Crystals that contain potassium and their effective electron mass and volume per atom

For 8 crystals that contain potassium, effective electron mass and volume per atom were calculated with VASP 6.6.1 at the r2SCAN level, and the results are collected below.

\begin{tabular}{lrrr}
\hline
crystal & structure & electron mass (mₑ) & volume per atom (Å³) \\
\hline
KYSn2O6 & Fm-3m & 0.238 & 13.06 \\
KLiBi2O6 & R32 & 1.010 & 13.68 \\
K2GeBr6 & P2\_1/c & 0.563 & 31.44 \\
K5LiS3 & P-62m & 0.390 & 31.45 \\
KInTe2 & I4/mcm & 0.303 & 35.24 \\
K2MgI4 & I4/mmm & 0.639 & 42.12 \\
K2GeSnI6 & Pm & 0.357 & 43.82 \\
K2TeI6 & Fm-3m & 0.275 & 44.45 \\
\hline
\end{tabular}

For volume per atom, the range runs from 13.06 Å³ for KYSn2O6 up to 44.45 Å³ for K2TeI6. Across these crystals, effective electron mass does not follow volume per atom in any obvious way. Taking the 3 crystals that contain iodine separately, their mean volume per atom is 43.46 Å³, and that of the others 24.97 Å³.